**Calculated density of states near the Fermi level and work function across films that contain germanium**

The table lists the density of states near the Fermi level and work function of 10 films that contain germanium, which we calculate with optB86b-vdW in VASP. The crystal structures stem from an earlier PBEsol relaxation.

```
crystal,crystal structure,film,DOS within 0.2 eV of the Fermi level (states/eV per atom),work function (eV)
CoNiSiGe(010),Pmn2_1,15.8 Å,0.557,4.8
NiRuGe2(001),P2_1,14.2 Å,0.537,4.7
HfTa2Si4Ge2(001),C222,20.1 Å,0.432,4.4
TaWSi3Ge(010),Amm2,9.2 Å,0.550,4.5
Ta3Si2Ge4(001),C2,20.0 Å,0.548,4.5
W3Si5Ge(010),Fmm2,20.5 Å,0.373,4.5
NiPdGe2(010),Pmn2_1,5.6 Å,0.663,4.7
SnGeSiC(11-20),R3m,5.6 Å,0.443,4.9
ZrGeSb(101),P4/nmm,13.8 Å,0.359,4.7
PtIrSiGe(010),Pmc2_1,18.2 Å,0.189,5.0
```

The density of states near the Fermi level does not follow the work function in any clear way here. The mean density of states near the Fermi level reaches 0.586 states/eV per atom among the 3 crystals that contain nickel and 0.413 states/eV per atom among the rest.